Table of maximum atomic spin moment and gap between filled and empty levels for point defects in crystals that contain manganese

We calculated the maximum atomic spin moment and gap between filled and empty levels of 6 point defects in crystals that contain manganese. The method was PBEsol. The program was SIESTA. The results are collected in the table below. The crystal structures were relaxed before these calculations. This was done with another method, PBE.

\begin{tabular}{lrrrr}
\hline
crystal & crystal structure & defect & max. spin moment of an atom (μB) & gap between filled and empty levels (eV) \\
\hline
Mg3MnTe4 & P-4m2 & Sb-doped, cell of 32 atoms & 4.514 & 0.00 \\
CaLi3MnN3 & R-3 & Sb-doped, cell of 32 atoms & 2.201 & 0.00 \\
MnSe & R-3m & Sb-doped, cell of 28 atoms & 4.288 & 0.00 \\
CsMnI3 & P6\_3/mmc & Mn vacancy, cell of 29 atoms & 4.538 & 0.11 \\
Li2V3MnO8 & R3m & O vacancy (next to 1 Mn and 3 V), cell of 27 atoms & 4.378 & 0.12 \\
MnSiN2 & Pna2\_1 & Bi-doped, cell of 32 atoms & 4.031 & 0.25 \\
\hline
\end{tabular}

Compare Sb-doped Mg3MnTe4 and the Mn vacancy in CsMnI3. Their maximum atomic spin moment is almost the same, 4.514 μB and 4.538 μB. Their gap between filled and empty levels is clearly different, 0.00 eV and 0.11 eV. Does the gap between filled and empty levels depend on the maximum atomic spin moment here? The table gives no clear sign of it.